Calculated density of states near the Fermi level, lattice parameter a and Fermi velocity of crystals with the fluorite structure

Table 1 lists the density of states near the Fermi level, lattice parameter a and Fermi velocity of 8 crystals with the fluorite structure, calculated at the r2SCAN level with the unnamed plane-wave code. The column of mean atomic masses follows from the composition alone and required no calculation.

| crystal | DOS within 0.2 eV of the Fermi level (states/eV per atom) | mean atomic mass (u) | a (Å) | mean Fermi velocity (×10⁵ m/s) |
|---|---|---|---|---|
| NiMo2 | 1.212 | 84 | 5.72 | 3.66 |
| LaN2 | 1.395 | 56 | 5.84 | 3.10 |
| IrSn2 | 0.399 | 143 | 6.37 | 8.07 |
| PrO2 | 1.584 | 58 | 5.41 | 0.88 |
| ZrCl2 | 1.892 | 54 | 6.33 | 1.38 |
| ZrH2 | 0.442 | 31 | 4.80 | 2.65 |
| AuSn2 | 0.499 | 145 | 6.72 | 10.21 |
| MoH2 | 0.389 | 33 | 4.39 | 5.90 |

AuSn2 shows the largest lattice parameter a in the set, 6.72 Å, and MoH2 the smallest, 4.39 Å. Crystals with a higher mean atomic mass tend to have a larger lattice parameter a as well. One departure from this trend involves NiMo2 and ZrCl2: although the mean atomic mass of NiMo2 is higher (84 u versus 54 u), its lattice parameter a, 5.72 Å, is smaller than that of ZrCl2, 6.33 Å.